## Calculated band gap and ionisation energy of films with (001) faces

Below are 10 films with (001) faces. For each one the band gap and ionisation energy were calculated with WC, using GPAW. The structures used here come from an earlier relaxation with PBEsol.

```
crystal,crystal structure,film,band gap (eV),ionisation energy (eV)
GaCl2(001),Pnna,14.2 Å,3.66,6.81
KF(001),rock salt,10.6 Å,5.35,6.04
AgAsO2(001),C2,18.9 Å,2.24,5.17
YNbO4(001),P2/c,7.9 Å,3.55,7.21
ZnO(001),rock salt,6.4 Å,0.75,5.16
MnF2(001),rutile,6.6 Å,1.49,4.52
PbSe(001),–,"9 Å, Pb at the surface",0.65,4.43
MgZnO2(001),–,"11 Å, Zn at the surface",1.43,4.53
MgS(001),rock salt,7.8 Å,2.81,5.57
SiO2(001),P4_12_12,8.8 Å,3.73,8.08
```

The ionisation energy and the band gap mostly rise together. A crystal with a higher ionisation energy usually has a larger band gap. Not every pair follows the trend. Take YNbO4(001) and KF(001), with an ionisation energy of 7.21 eV and 6.04 eV. The band gap values are 3.55 eV and 5.35 eV. So the band gap of YNbO4(001) is smaller, against the trend. Of all the crystals, SiO2(001) has the highest ionisation energy. It is 8.08 eV. At the other end stands PbSe(001), with 4.43 eV.